# Calculated heat capacity at 300 K, elastic constant C11 and lattice parameter a of crystals of the Cu3Au type

The heat capacity at 300 K, elastic constant C11 and lattice parameter a of 10 crystals of the Cu3Au type were calculated with PET-OMAD-S. The program was UPET. The results are in the table.

```
crystal,isobaric heat capacity at 300 K (J/(K·mol of atoms)),C11 (GPa),a (Å)
CaTl3,26.10,51.99,4.76
YPb3,25.75,55.04,4.81
LaSn3,25.28,67.58,4.74
Cu3Sn,25.57,154.07,3.81
Ni3Pb,24.33,224.83,3.75
YPt3,24.63,256.87,4.06
CuMo3,23.81,257.74,3.85
Ni3Sn,23.86,259.29,3.68
Ni3Ge,23.65,302.84,3.52
Ni3Si,22.82,347.24,3.46
```

The elastic constant C11 ranges from 51.99 GPa for CaTl3 to 347.24 GPa for Ni3Si. Sort the crystals by heat capacity at 300 K. The elastic constant C11 then mostly falls. So a higher heat capacity at 300 K tends to mean a lower elastic constant C11.

Cu3Sn has a higher heat capacity at 300 K than LaSn3 (25.57 J/(K·mol of atoms) against 25.28 J/(K·mol of atoms)). Yet its elastic constant C11 is higher: 154.07 GPa against 67.58 GPa. Split the table in two. The 4 crystals that contain nickel have a mean elastic constant C11 of 283.55 GPa. The rest have 140.55 GPa. Consider Ni3Si 347.24 GPa, Ni3Ge 302.84 GPa, Ni3Sn 259.29 GPa, Ni3Pb 224.83 GPa. Only one element is replaced, by the next one down the group. The elastic constant C11 goes down every time.